## Computed effective hole mass, maximum zone-centre phonon frequency without LO shift, refractive index and volume per atom of crystals that contain magnesium

Calculated values (LDA, VASP) of the effective hole mass, maximum zone-centre phonon frequency without LO shift, refractive index and volume per atom are listed for 7 crystals that contain magnesium.

```
crystal   structure  hole mass (mₑ)  max. phonon at Γ, no LO shift (cm⁻¹)  long-wavelength refractive index  volume per atom (Å³)
MgZrAlIr      F-43m           0.611                                 338.9                             4.397                 16.04
MgZn2Te3       Imm2           0.243                                 268.4                             2.786                 28.85
MgZn2Se3       Imm2           0.294                                 301.8                             2.531                 22.92
MgZn2S3        Imm2           0.438                                 372.9                             2.320                 19.71
Mg2ZnO3       P-3m1           1.068                                 634.2                             1.903                  9.15
Mg5ZnO6       P-3m1           1.672                                 697.4                             1.831                  9.08
MgO        P4_2/mnm           1.850                                 624.4                             1.705                 12.03
```

MgZrAlIr has the highest refractive index in the table, 4.397, and MgO the lowest, 1.705. Crystals with a higher maximum zone-centre phonon frequency without LO shift mostly have a lower refractive index. MgZrAlIr and MgZn2Te3 go against this. MgZrAlIr has the higher maximum zone-centre phonon frequency without LO shift (338.9 cm⁻¹ against 268.4 cm⁻¹), yet its refractive index is higher: 4.397 against 2.786. The refractive index rises step by step along MgZn2S3 2.320, MgZn2Se3 2.531, MgZn2Te3 2.786, where one element is replaced by the next in its group.